Computed values of net spin moments per atom for crystals that contain tin

The following table contains calculated net spin moments per atom for 10 crystals that contain tin. The calculations used PBEsol as implemented in SIESTA 5.4.2. The structures used here had been relaxed previously with a separate method, r2SCAN. The mean atomic mass given in the table derives from the formula alone.

```
crystal             mean atomic mass (u)  net moment per atom (μB)
Fe2PtSn (F-43m)                    106.4                      1.37
MnCo2Sn (Heusler)                   72.9                      1.26
FeSn (P6/mmm)                       87.3                      1.04
AlFe6SnC2 (Fm-3m)                   50.5                      0.91
AlFe6SnC2 (P4/mmm)                  50.5                      0.85
CoSnO3 (R-3)                        45.1                      0.60
TiCo2SnO6 (R3)                      38.0                      0.60
CoCu2Sn (P-6m2)                     76.2                      0.40
NbV2SnO8 (Immm)                     36.8                      0.25
VSnO4 (Cmmm)                        38.9                      0.17
```

A larger net spin moment per atom tends to accompany a higher mean atomic mass, though not in every case. AlFe6SnC2 (Fm-3m) and CoCu2Sn are one exception. AlFe6SnC2 (Fm-3m) has the larger net spin moment per atom of the two, 0.91 μB compared with 0.40 μB, while its mean atomic mass, 50.5 u, is lower than that of CoCu2Sn, 76.2 u. The largest and smallest values of the net spin moment per atom are those of Fe2PtSn (1.37 μB) and VSnO4 (0.17 μB).